**Calculated elastic constant C12, density, band gap and elastic constant C33 of crystals of space group R3m**

This table lists 7 crystals of space group R3m together with their elastic constant C12, density, band gap and elastic constant C33, each computed with PBEsol as implemented in GPAW.

```
crystal     C12 (GPa)  density (g/cm³)  band gap (eV)  C33 (GPa)
Na2Li2TeSe       20.4             2.98          2.079      41.76
BiSb             28.3             8.54          0.000      47.83
Hg2TeSe          36.3             7.95          0.000      74.47
Mg2TeS           33.2             3.14          1.399      75.63
Al2TeC           34.5             4.24          0.000     121.50
VGaC2           146.8             4.97          0.558     278.54
TiTaC           137.2            10.04          0.000     312.78
```

Values of the elastic constant C12 range from 20.4 GPa for Na2Li2TeSe to 146.8 GPa for VGaC2. A higher elastic constant C12 is, for the most part, accompanied by a higher elastic constant C33. Hg2TeSe and Mg2TeS run counter to this tendency. The elastic constant C12 of Hg2TeSe (36.3 GPa) exceeds that of Mg2TeS (33.2 GPa), whereas the elastic constant C33 of Hg2TeSe (74.47 GPa) is lower than that of Mg2TeS (75.63 GPa). A mean elastic constant C12 of 106.2 GPa is obtained for the 3 crystals that contain carbon, as opposed to 29.6 GPa for the rest of the set.